Crystals of space group P1: Debye temperature, volume per atom and Young's modulus

This table lists the Debye temperature, volume per atom and Young's modulus of 17 crystals of space group P1, as calculated with PET-OMat-S in UPET 0.3.1.

```
crystal        elastic Debye temperature (K)  volume per atom (Å³)  Young's modulus (GPa)
GeSn2TeSe3                             150.3                  28.4                   28.2
Si6PbC                                 412.1                  19.1                  118.3
Li2AlInSeS3                            295.9                  22.5                   49.7
Mg2AsP7                                404.3                  20.4                   77.7
ScAgTeS                                147.5                  28.9                   22.7
Ta3Nb3P2N4                             498.8                  12.8                  321.6
Zr2HfSi3N8                             532.4                  12.0                  191.6
Zn3Cd2HgS6                             254.7                  23.1                   61.1
Y2AlGa3N6                              500.5                  13.3                  172.0
Y2Ga9InN12                             485.3                  13.1                  176.2
ZrHf2Si3N8                             500.7                  11.9                  196.5
SiSn6Pb5                               143.2                  37.8                   35.4
MgZn3Ge2Sn2N8                          507.9                  12.9                  188.7
Mg3ZnGe2Sn2N8                          539.4                  13.1                  186.9
Li2AlGaTe2Se2                          215.5                  27.1                   39.3
Zn4Si2GeSnN8                           597.0                  11.6                  234.9
Al6GaBP8                               554.1                  19.6                  132.2
```

Of all entries, SiSn6Pb5 has the largest volume per atom, at 37.8 Å³, and Zn4Si2GeSnN8 the smallest, at 11.6 Å³. The table shows a tendency for a higher Young's modulus to go along with a smaller volume per atom. Not every pair follows this. For Ta3Nb3P2N4, the Young's modulus is higher than for ZrHf2Si3N8 (321.6 GPa against 196.5 GPa), but the volume per atom is larger (12.8 Å³ against 11.9 Å³). Of the crystals in the table, 8 contain nitrogen. Their mean volume per atom is 12.6 Å³, while the remaining ones average 25.2 Å³.